### Values of electronic permittivity and band gap calculated for crystals that contain barium

The table lists the electronic permittivity and band gap of 6 crystals that contain barium, calculated with PBEsol in Quantum ESPRESSO 7.5. The column of mean atomic mass is fixed by the composition and does not depend on the calculations.

| crystal | structure | mean atomic mass (u) | electronic relative permittivity | band gap (eV) |
|---|---|---|---|---|
| BaTiO3 | cubic perovskite | 47 | 6.75 | 1.79 |
| BaC2 | C2/m | 54 | 3.72 | 1.80 |
| Ba2SO | R-3m | 81 | 4.92 | 1.91 |
| Ba3ZrHf2O9 | P4/mmm | 67 | 4.76 | 3.30 |
| KBaF3 | cubic perovskite | 47 | 2.41 | 4.41 |
| BaNaF3 | cubic perovskite | 43 | 2.51 | 6.06 |

Ordered by electronic permittivity, the crystals fall roughly into the reverse order of band gap. Compared with BaC2, Ba2SO has a higher electronic permittivity (4.92 against 3.72) but a larger band gap (1.91 eV against 1.80 eV), contrary to the trend. The lowest electronic permittivity, 2.41, belongs to KBaF3, and the highest, 6.75, to BaTiO3.